For 14 crystals that contain tungsten, the table gives the formation energies as calculated with PBE+D3(BJ). The calculations were run in GPAW. Unlike the other columns, the mean atomic mass was not calculated but taken from the formula.

\begin{tabular}{lrrr}
\hline
crystal & structure & mean atomic mass (u) & formation energy (eV/atom) \\
\hline
HfWSe2S2 & Pm & 97 & -0.933 \\
WMoTe2S2 & Cm & 100 & -0.540 \\
VWSe2S2 & P-3m1 & 76 & -0.799 \\
WMoSe6 & P4cc & 94 & -0.075 \\
Hf3WSe8 & Pmm2 & 113 & -0.945 \\
NbW2MoS8 & P3m1 & 68 & -1.023 \\
TaW3Te2Se6 & Pm & 122 & -0.490 \\
NbWTe2Se2 & P3m1 & 115 & -0.463 \\
NbW2MoS8 & Pmm2 & 68 & -1.030 \\
W2TeS3 & P-6m2 & 99 & -0.689 \\
W2Sn2Se7S & P3m1 & 99 & -0.269 \\
Re2W2SeS7 & Pm & 87 & -0.647 \\
TaVWMoO11 & R3m & 46 & -2.195 \\
V2WMoO10 & P-4 & 39 & -2.131 \\
\hline
\end{tabular}

There is a general tendency for the formation energy and the mean atomic mass to rise together, though not in every case. Compare WMoSe6 and Hf3WSe8: the formation energy is higher for WMoSe6 (-0.075 eV/atom, against -0.945 eV/atom), but the mean atomic mass is lower (94 u, against 113 u). The 3 crystals that contain vanadium have a mean formation energy of -1.708 eV/atom, the others one of -0.646 eV/atom.